**Calculated mean nearest-neighbour distance, formation energy and density of crystals that contain indium**

Using SevenNet-l3i5 as implemented in SevenNet, we computed the mean nearest-neighbour distance, formation energy and density of 10 crystals that contain indium. The table below summarizes these values. The mean atomic mass is included for reference and is obtained from the formula alone, not from the calculations.

| crystal | structure | mean nearest-neighbour distance (Å) | formation energy (eV/atom) | mean atomic mass (u) | density (g/cm³) |
|---|---|---|---|---|---|
| InHO2 | Pnnm | 1.47 | −1.38 | 36.96 | 6.03 |
| KInO2 | R-3m | 2.29 | −1.31 | 46.48 | 4.41 |
| MgZnIn4O8 | F-43m | 2.10 | −1.70 | 48.35 | 6.04 |
| InCo4Ge | P-6m2 | 2.40 | 0.09 | 70.53 | 9.25 |
| NbInPb2O6 | P4/mmm | 2.19 | −1.67 | 71.81 | 8.27 |
| InP | NiAs type | 2.79 | 0.05 | 72.90 | 5.57 |
| ZrInNi4 | F-43m | 2.58 | −0.41 | 73.47 | 8.90 |
| In4AsP3 | Amm2 | 2.59 | −0.23 | 78.39 | 4.79 |
| In2AsN | P3m1 | 2.33 | 0.12 | 79.64 | 6.05 |
| In2SbP | P3m1 | 2.67 | −0.13 | 95.59 | 5.02 |

- The values of the formation energy span from −1.70 eV/atom, found for MgZnIn4O8, to 0.12 eV/atom, found for In2AsN.
- There is a broad tendency for the formation energy to be higher in crystals whose mean nearest-neighbour distance is larger.
- An exception is In4AsP3: its mean nearest-neighbour distance is larger than that of In2AsN (2.59 Å against 2.33 Å), yet its formation energy is lower (−0.23 eV/atom against 0.12 eV/atom).
- The same kind of exception also appears for In2SbP and InCo4Ge, where the larger mean nearest-neighbour distance belongs to In2SbP (2.67 Å against 2.40 Å) and yet the formation energy of In2SbP is lower, at −0.13 eV/atom compared with 0.09 eV/atom for InCo4Ge.